### Crystals of four elements: density, band gap, volume per atom and formation energy

For each of 9 crystals of four elements, the table shows the density, band gap, volume per atom and formation energy. These figures were computed with PBEsol, using VASP.

| crystal | structure | density (g/cm³) | band gap (eV) | volume per atom (Å³) | formation energy (eV/atom) |
|---|---|---|---|---|---|
| SiGe2SnO8 | Cmm2 | 6.0 | 1.723 | 9.7 | -1.98 |
| Mg3Zn2GeO6 | P1 | 4.3 | 1.435 | 11.9 | -1.98 |
| Mn2FeCu4Pt | Pmm2 | 10.4 | 0.000 | 12.3 | 0.04 |
| LaCrTeO6 | P-31c | 5.8 | 1.028 | 13.3 | -2.17 |
| AlGaCu10Hg4 | Cmmm | 11.4 | 0.000 | 14.0 | 0.00 |
| Ta2Nb2Si3Ge | Pm | 9.2 | 0.000 | 15.9 | -0.35 |
| BaSr2Nb2O8 | R3m | 5.0 | 4.274 | 16.1 | -2.97 |
| La2YAu3O6 | C2/m | 8.1 | 2.465 | 18.0 | -2.24 |
| Zn3SnSe2S2 | Cmm2 | 4.9 | 0.288 | 22.6 | -0.53 |

Taken as a group, the 5 crystals that contain oxygen have a mean band gap of 2.185 eV. The remaining crystals have a mean of 0.072 eV. The band gap mostly runs against the formation energy. A higher formation energy usually comes with a smaller band gap. Not every crystal fits. SiGe2SnO8 has the higher formation energy (-1.98 eV/atom, against -2.17 eV/atom for LaCrTeO6) but the larger band gap (1.723 eV, against 1.028 eV).